### Table of minimum direct gap and formation energy for crystals of space group I4_1/a

The table below gives the minimum direct gap and formation energy of 13 crystals of space group I4_1/a, which I calculated with PBEsol in VASP.

```
crystal   minimum direct gap (eV)  formation energy (eV/atom)
YTaO4                       4.596                     −3.3523
LuNbO4                      3.787                     −3.2418
LuVO4                       2.507                     −3.0451
SrMoO4                      3.694                     −2.6421
Li2Si2O5                    4.343                     −2.6179
K2Si2O5                     4.479                     −2.6031
LuSbO4                      2.213                     −2.4205
TaBiO4                      3.450                     −2.2635
LuBiO4                      0.630                     −2.0845
VInO4                       1.681                     −2.0764
BaWS4                       1.465                     −1.0121
Li4AsH                      1.347                     −0.5341
KTcS4                       0.544                     −0.4317
```

I see a general tendency for the formation energy to decrease as the minimum direct gap increases. The tendency does not hold for K2Si2O5 and LuVO4. Although K2Si2O5 has the larger minimum direct gap, 4.479 eV compared with 2.507 eV, its formation energy of −2.6031 eV/atom is higher than the −3.0451 eV/atom of LuVO4. There is a further exception in my results. For BaWS4 I obtain a minimum direct gap of 1.465 eV and a formation energy of −1.0121 eV/atom, whereas for LuBiO4 the values are 0.630 eV and −2.0845 eV/atom. So BaWS4 has the larger minimum direct gap, yet its formation energy is higher than that of LuBiO4.